Crystals that contain cobalt: calculated mean nearest-neighbour distance and formation energy

Using PBE in CP2K 2026.2, we calculate the mean nearest-neighbour distance and formation energy for each of 11 crystals that contain cobalt. The table shows the values.

| crystal | mean nearest-neighbour distance (Å) | formation energy (eV/atom) |
|---|---|---|
| CoNiRu2Si8 (R3m) | 2.37 | -0.2963 |
| CoNiP2 (P-3m1) | 2.30 | -0.4186 |
| CoW4P (P4/mcc) | 2.49 | -0.0999 |
| CoPtRuSi6 (Cmmm) | 2.40 | -0.3611 |
| VCoGe (P6_3/mmc) | 2.44 | -0.2266 |
| Co2NiRuSi8 (R3m) | 2.32 | -0.3341 |
| CoNiRu2Si8 (P2/m) | 2.34 | -0.3079 |
| Co2NiPtSi8 (P2/m) | 2.33 | -0.3836 |
| HfCo6Ge6 (P6/mmm) | 2.46 | -0.2202 |
| CoSb2 (P2_1/c) | 2.56 | -0.0617 |
| TiCo6Si6 (P6/mmm) | 2.36 | -0.4838 |

The formation energy is highest for CoSb2, at -0.0617 eV/atom, and lowest for TiCo6Si6, at -0.4838 eV/atom. The mean nearest-neighbour distance tends to rise with the formation energy: where the formation energy is higher, the mean nearest-neighbour distance is mostly larger too. Co2NiRuSi8 and TiCo6Si6 go against this tendency: Co2NiRuSi8 has the higher formation energy (-0.3341 eV/atom against -0.4838 eV/atom), yet its mean nearest-neighbour distance is smaller, 2.32 Å against 2.36 Å. Among the crystals that contain silicon, 6 in all, the mean formation energy is -0.3611 eV/atom. For the rest it is -0.2054 eV/atom.